**Bulk modulus and Young's modulus of crystals of space group Pm**

The table lists the bulk modulus and Young's modulus of 17 crystals of space group Pm. All values were calculated with PBE+D3(BJ) in the unnamed plane-wave code.

```
crystal       bulk modulus (GPa)  Young's modulus (GPa)
CrMoO6                        22                     25
CrMoSO5                       19                     26
In4Te3S                       24                     34
La3YGe2I4                     25                     36
LaY3Ge2I4                     26                     40
GaIn3Se4                      28                     40
GaIn3S4                       31                     45
TiSnSe2S2                     33                     46
InBi2SbTe4S2                  35                     46
Cd2Bi2BrClO4                  45                     47
ScBiSb2Te6                    35                     55
GeSnSe2S2                     37                     55
Zr2TeSeS2                     33                     55
Bi4Se5S                       38                     58
TiPtSe2S2                     46                     72
Mo4Te3Se5                     51                     93
ReMoS4                        56                     95
```

A higher Young's modulus usually means a higher bulk modulus in this table. The link is a tendency, not an exact one. Compare ScBiSb2Te6 with Cd2Bi2BrClO4. The Young's modulus of ScBiSb2Te6 is higher, 55 GPa against 47 GPa. But the bulk modulus of ScBiSb2Te6 is lower, 35 GPa against 45 GPa. Of all crystals in the table, ReMoS4 has the highest bulk modulus, at 56 GPa. The lowest bulk modulus belongs to CrMoSO5, at 19 GPa.